## Crystals of space group P-43m that contain arsenic: longitudinal speed of sound, bulk modulus and shear modulus

For 8 crystals of space group P-43m that contain arsenic the table gives longitudinal speed of sound, bulk modulus and shear modulus. The numbers were calculated with LDA, run in GPAW.

| crystal | longitudinal speed of sound (km/s) | bulk modulus (GPa) | shear modulus (GPa) |
|---|---|---|---|
| Al4AsP3 | 7.289 | 86.52 | 45.65 |
| Cu3AsSe4 | 4.266 | 79.57 | 20.79 |
| Al4As3P | 6.271 | 79.39 | 42.66 |
| Ga3InAs4 | 4.731 | 71.81 | 38.73 |
| Si3As4 | 5.360 | 68.28 | 43.49 |
| Ge3As4 | 4.306 | 58.64 | 33.13 |
| In4SbAs3 | 3.930 | 55.22 | 25.73 |
| Sn3As4 | 3.630 | 45.36 | 24.67 |

Looking at longitudinal speed of sound, the range runs from 3.630 km/s for Sn3As4 up to 7.289 km/s for Al4AsP3. Sort by longitudinal speed of sound and the shear modulus mostly climbs along, though a few crystals step out of line. The trend fails for Cu3AsSe4 and In4SbAs3. Cu3AsSe4 leads in longitudinal speed of sound, 4.266 km/s to 3.930 km/s, and yet its shear modulus of 20.79 GPa is lower than the 25.73 GPa of In4SbAs3. Down one group, Si3As4 5.360 km/s, Ge3As4 4.306 km/s, Sn3As4 3.630 km/s, the longitudinal speed of sound decreases each time.